Let's look at 10 crystals of space group R-3m. We use GPAW with PBE to calculate their net spin moment per atom and Fermi velocity, and the table sums them up. We don't relax the structures in these runs. That step uses PBEsol, a different method, and happens first.

| crystal | net moment per atom (μB) | mean Fermi velocity (×10⁵ m/s) |
|---|---|---|
| Mn2TeO | 0.000 | 2.52 |
| CoNiO2 | 0.250 | 1.48 |
| LiNiO2 | 0.250 | 1.64 |
| AlCo | 0.313 | 3.49 |
| TaCrC2 | 0.411 | 3.78 |
| NiPd | 0.525 | 2.97 |
| CoAg | 0.853 | 3.46 |
| FeNi | 1.535 | 3.46 |
| FePt | 1.565 | 4.51 |
| FePd | 1.574 | 4.00 |

Fermi velocity and net spin moment per atom tend to move together here: a higher Fermi velocity usually comes with a larger net spin moment per atom. Compare TaCrC2 with FeNi. With 3.78 ×10⁵ m/s against 3.46 ×10⁵ m/s, TaCrC2 has the higher Fermi velocity, yet its net spin moment per atom of 0.411 μB comes out smaller than the 1.535 μB we find for FeNi. FePd has the largest net spin moment per atom in the table, 1.574 μB, and Mn2TeO has the smallest, 0.000 μB. The Fermi velocity doesn't separate AlCo from FeNi (3.49 ×10⁵ m/s against 3.46 ×10⁵ m/s), but the net spin moment per atom does: 0.313 μB against 1.535 μB. Group the 3 crystals that contain iron together, and their mean net spin moment per atom comes to 1.558 μB. The rest come to 0.372 μB.